## Defect formation energy, outward shift of the neighbours and maximum shift of a host atom of point defects in crystals that contain magnesium, as calculated

For 10 point defects in crystals that contain magnesium we calculated the defect formation energy, outward shift of the neighbours and maximum shift of a host atom with SevenNet-0+D3(BJ) in SevenNet, and the table collects the results.

| crystal | crystal structure | defect | defect formation energy (eV) | mean outward shift of neighbours (Å) | max. shift of a host atom (Å) |
|---|---|---|---|---|---|
| Mg2TiO4 | spinel | Ti vacancy, cell of 27 atoms | 15.745 | 0.3 | 0.34 |
| Mg3AlGaO6 | R3m | Ga vacancy, cell of 43 atoms | 8.099 | 0.3 | 1.00 |
| MgCl2 | CdI2 type | Cl vacancy, +1% biaxial strain in the (0001) plane, cell of 71 atoms | −0.217 | 0.3 | 0.29 |
| MgZnO2 | P3m1 | Zn vacancy, cell of 35 atoms | 5.546 | 0.2 | 0.50 |
| MgZnAl2Ga2O8 | Imm2 | Mg-on-Ga antisite, cell of 28 atoms | −0.156 | 0.1 | 0.07 |
| Mg2Pd3O8 | P6_3mc | Mg vacancy (6-fold site), cell of 25 atoms | 6.664 | 0.0 | 1.23 |
| Mg3Zn2O5 | C2/m | Mg-on-Zn antisite, cell of 30 atoms | −2.946 | 0.0 | 0.04 |
| MgHgSe2 | P3m1 | Se-on-Hg antisite, cell of 36 atoms | 1.082 | 0.0 | 0.09 |
| MgZn4SeS4 | R3m | S vacancy (site 3 of 4), cell of 29 atoms | 4.190 | −0.2 | 0.54 |
| MgTe | wurtzite | Mg vacancy, cell of 35 atoms | 2.198 | −0.3 | 0.32 |

Roughly speaking, the crystals that have the higher defect formation energy are also the ones with the larger maximum shift of a host atom, though there are exceptions. Not every pair fits. For the Ti vacancy in Mg2TiO4 the defect formation energy is 15.745 eV and for the Mg vacancy in Mg2Pd3O8 it is 6.664 eV, so the Ti vacancy in Mg2TiO4 is ahead there. Its maximum shift of a host atom, however, is smaller: 0.34 Å for the Ti vacancy in Mg2TiO4, 1.23 Å for the Mg vacancy in Mg2Pd3O8. Of all the crystals here, the Ti vacancy in Mg2TiO4 has the highest defect formation energy, at 15.745 eV, and the Mg-on-Zn antisite in Mg3Zn2O5 has the lowest, at −2.946 eV. All defects here are neutral. Their energies assume that atoms are exchanged with the pure elements.